## Table of band gaps, crystals that contain silicon

For 9 crystals that contain silicon, the band gaps were calculated with r2SCAN using VASP. The results are collected in the following table. Structural relaxation was carried out separately, with PBEsol, before the present calculations. The mean atomic mass listed in the table is not a calculated result. It follows directly from the chemical formula.

```json
[
  {"crystal": "SiO2", "structure": "I4/mmm", "mean atomic mass (u)": 20, "band gap (eV)": 6.03},
  {"crystal": "TiSi3O8", "structure": "C2/m", "mean atomic mass (u)": 22, "band gap (eV)": 2.21},
  {"crystal": "Si13Ge", "structure": "Cm", "mean atomic mass (u)": 31, "band gap (eV)": 0.76},
  {"crystal": "Si2SeS3", "structure": "C2", "mean atomic mass (u)": 39, "band gap (eV)": 3.07},
  {"crystal": "HfSi2SnO8", "structure": "Immm", "mean atomic mass (u)": 40, "band gap (eV)": 3.33},
  {"crystal": "CoNiRu2Si8", "structure": "R3m", "mean atomic mass (u)": 45, "band gap (eV)": 0.00},
  {"crystal": "Si3Ge5", "structure": "Pm", "mean atomic mass (u)": 56, "band gap (eV)": 0.50},
  {"crystal": "Ta3SiC4", "structure": "P-43m", "mean atomic mass (u)": 77, "band gap (eV)": 0.00},
  {"crystal": "RuOsSi2", "structure": "P4/mmm", "mean atomic mass (u)": 87, "band gap (eV)": 0.00}
]
```

On the whole, the mean atomic mass is lower where the band gap is larger, though the tendency is not strict. Comparing HfSi2SnO8 with TiSi3O8 gives a counterexample. The band gap is larger for HfSi2SnO8 (3.33 eV against 2.21 eV), while the mean atomic mass is higher (40 u against 22 u).